Below are the density of states near the Fermi level and substitution energy of 12 point defects in crystals that contain titanium. All values were calculated with PBEsol, using CP2K.

| crystal | crystal structure | defect | DOS within 0.4 eV of the Fermi level (states/eV per atom) | substitution energy (eV) |
|---|---|---|---|---|
| Ti5Si3 | P6_3/mcm | Ge-doped, cell of 32 atoms | 0.69 | 0.288 |
| Ti3IrSi4 | Pm | Al-doped, cell of 32 atoms | 0.55 | 0.758 |
| TiNbInC | P-6m2 | Pb-doped, cell of 32 atoms | 0.39 | 0.858 |
| TiN | I4/mmm | S-doped, −0.75% biaxial strain in the (001) plane, cell of 32 atoms | 0.39 | 3.536 |
| TiPdGe | P-62m | Sn-doped, cell of 27 atoms | 0.66 | 1.093 |
| Ti3W3C5 | Cm | V-doped, cell of 33 atoms | 0.37 | 1.160 |
| TiTaAl6 | Cmmm | Sc-doped, cell of 32 atoms | 0.32 | 0.127 |
| Ti2SnC | P6_3/mmc | In-doped, +1.6% biaxial strain in the (0001) plane, cell of 32 atoms | 0.47 | −0.034 |
| Ti3Al8W | Amm2 | Zr-doped, cell of 36 atoms | 0.50 | −0.130 |
| TiAs | NiAs type | Co-doped, −0.8% biaxial strain in the (0001) plane, cell of 36 atoms | 0.75 | 2.100 |
| TiTaC | Imma | Sc-doped, cell of 24 atoms | 0.62 | 0.421 |
| TiTa2C3 | I4/mmm | Zr-doped, cell of 30 atoms | 0.30 | 0.345 |

Sorting by the substitution energy does not give any clear pattern in the density of states near the Fermi level. Highest value of density of states near the Fermi level: Co-doped TiAs, 0.75 states/eV per atom. Lowest value: Zr-doped TiTa2C3, 0.30 states/eV per atom.